For 6 films that contain gallium, the table shows work function and density of states near the Fermi level. These are results of WC calculations run in GPAW 26.7.0. The structures had been relaxed beforehand with PBE.

| crystal | crystal structure | film | work function (eV) | DOS within 0.2 eV of the Fermi level (states/eV per atom) |
|---|---|---|---|---|
| GaCo(110) | CsCl type | 12.2 Å | 4.94 | 0.60 |
| Ga4Ni3(110) | C2/m | 10.9 Å | 4.35 | 0.51 |
| YGa2(11-20) | – | 13 Å, Ga at the surface | 4.29 | 0.64 |
| Y3Ga4Si2(11-20) | – | 13 Å, Si at the surface | 4.10 | 0.48 |
| Y3Ga4Pb2(11-20) | – | 13 Å, Pb at the surface | 4.02 | 0.48 |
| Li2Y3Ga4(11-20) | – | 13 Å, Li at the surface | 3.58 | 0.80 |

No clear pattern links the work function to the density of states near the Fermi level among these crystals.